This table gives calculated values of the mean nearest-neighbour distance, lattice parameter c and density for 8 crystals of space group P6_3/mcm that contain tin, obtained with r2SCAN in VASP.

<table>
<tr><th>crystal</th><th>mean nearest-neighbour distance (Å)</th><th>c (Å)</th><th>density (g/cm³)</th></tr>
<tr><td>Sc5Sn3</td><td>2.92</td><td>6.100</td><td>5.136</td></tr>
<tr><td>Y5Sn3</td><td>3.11</td><td>6.593</td><td>5.807</td></tr>
<tr><td>La5Sn3</td><td>3.31</td><td>7.082</td><td>6.283</td></tr>
<tr><td>Zr5AlSn3</td><td>2.88</td><td>5.902</td><td>7.190</td></tr>
<tr><td>Zr5CuSn3</td><td>2.84</td><td>5.879</td><td>7.640</td></tr>
<tr><td>Zr5AgSn3</td><td>2.93</td><td>5.931</td><td>7.802</td></tr>
<tr><td>Zr5AuSn3</td><td>2.91</td><td>5.935</td><td>8.524</td></tr>
<tr><td>Th5Sn3</td><td>3.22</td><td>6.484</td><td>10.041</td></tr>
</table>

The lattice parameter c ranges from 5.879 Å for Zr5CuSn3 to 7.082 Å for La5Sn3. In most of the table, where the lattice parameter c is larger, the mean nearest-neighbour distance is larger as well. Sc5Sn3 and Zr5AgSn3 run against this tendency. Although the lattice parameter c of Sc5Sn3 is larger, 6.100 Å as against 5.931 Å, its mean nearest-neighbour distance (2.92 Å) is smaller than that of Zr5AgSn3 (2.93 Å). Averaged over the 4 crystals that contain zirconium, the lattice parameter c is 5.912 Å, compared with 6.565 Å for the rest. The lattice parameter c increases at each step of the series Sc5Sn3 6.100 Å, Y5Sn3 6.593 Å, La5Sn3 7.082 Å, in which only one element changes, moving down a group of the periodic table.